**Values of volume per atom and formation energy for crystals of space group P2_1/c**

The table below lists the volume per atom and formation energy of 14 crystals of space group P2_1/c, calculated with SevenNet-l3i5 in SevenNet. The mean atomic mass is not a calculated result but follows directly from the chemical formula.

\begin{tabular}{lrrr}
\hline
crystal & volume per atom (Å³) & formation energy (eV/atom) & mean atomic mass (u) \\
\hline
CdNiSb4 & 25.0 & -0.068 & 109.7 \\
Ag2Te & 23.5 & -0.062 & 114.4 \\
Ba2Bi2O5 & 20.0 & -1.912 & 85.8 \\
AgP2 & 19.3 & -0.036 & 56.6 \\
Ba2Sb2O5 & 19.0 & -2.054 & 66.5 \\
Ba2As2O5 & 18.7 & -2.058 & 56.1 \\
Bi2O3 & 17.1 & -1.217 & 93.2 \\
CoAs2 & 15.8 & -0.345 & 69.6 \\
LaYAl2O6 & 13.5 & -3.102 & 37.8 \\
HfTiO4 & 11.7 & -3.261 & 48.4 \\
TcO2 & 10.9 & -1.396 & 43.0 \\
MgSiO3 & 10.8 & -2.806 & 20.1 \\
ZrSiO4 & 10.4 & -2.815 & 30.6 \\
GeSnO4 & 10.2 & -1.465 & 42.6 \\
\hline
\end{tabular}

Values of the formation energy extend from -0.036 eV/atom in the case of AgP2 to -3.261 eV/atom in the case of HfTiO4. Across the table, the formation energy is usually higher where the mean atomic mass is higher. Against this tendency, the formation energy of Bi2O3 is lower than that of AgP2, -1.217 eV/atom as opposed to -0.036 eV/atom, even though Bi2O3 has the higher mean atomic mass of the two (93.2 u as opposed to 56.6 u). A mean formation energy of -2.209 eV/atom is found for the 10 crystals that contain oxygen, against -0.128 eV/atom for all others in the table. The formation energy of AgP2 is -0.036 eV/atom, that of Ba2As2O5 is -2.058 eV/atom, even though their mean atomic mass is nearly identical (56.6 u and 56.1 u).